Listed here are 9 crystals that contain hafnium with their maximum atomic spin moments. These are calculated values, obtained with PBE in GPAW, not measurements. Before these calculations, the structures had been relaxed with another method, PBEsol. The mean atomic mass is given from the formula of each crystal. No calculation of the structure enters it.

| crystal | structure | mean atomic mass (u) | max. spin moment of an atom (μB) |
|---|---|---|---|
| Ca2HfRuO6 | I4/m | 45.57 | 1.36 |
| SrCaHfRuO6 | I-4 | 50.33 | 1.36 |
| Zr2HfTiS8 | Pmm2 | 55.44 | 0.21 |
| HfRuSn2O6 | Fm-3m | 61.30 | 1.36 |
| HfVN2 | P4/mmm | 64.36 | 1.00 |
| HfCrN2 | P-6m2 | 64.62 | 1.66 |
| HfCrN2 | P3m1 | 64.62 | 1.96 |
| HfRuPb2O6 | I4/m | 79.00 | 1.37 |
| ZrHfVSe6 | P3m1 | 88.28 | 1.71 |

Broadly, the maximum atomic spin moment follows the mean atomic mass: a higher mean atomic mass mostly goes with a larger maximum atomic spin moment. Zr2HfTiS8 and Ca2HfRuO6 show an exception. The mean atomic mass is higher for Zr2HfTiS8 (55.44 u, against 45.57 u for Ca2HfRuO6), yet the maximum atomic spin moment of Zr2HfTiS8 is smaller: 0.21 μB against 1.36 μB. A similar mean atomic mass does not guarantee a similar maximum atomic spin moment. For HfVN2 and HfCrN2 (P3m1) the mean atomic mass is 64.36 u and 64.62 u, while the maximum atomic spin moment is 1.00 μB and 1.96 μB. Among these crystals the maximum atomic spin moment is largest for HfCrN2 (P3m1) and smallest for Zr2HfTiS8, with values of 1.96 μB and 0.21 μB.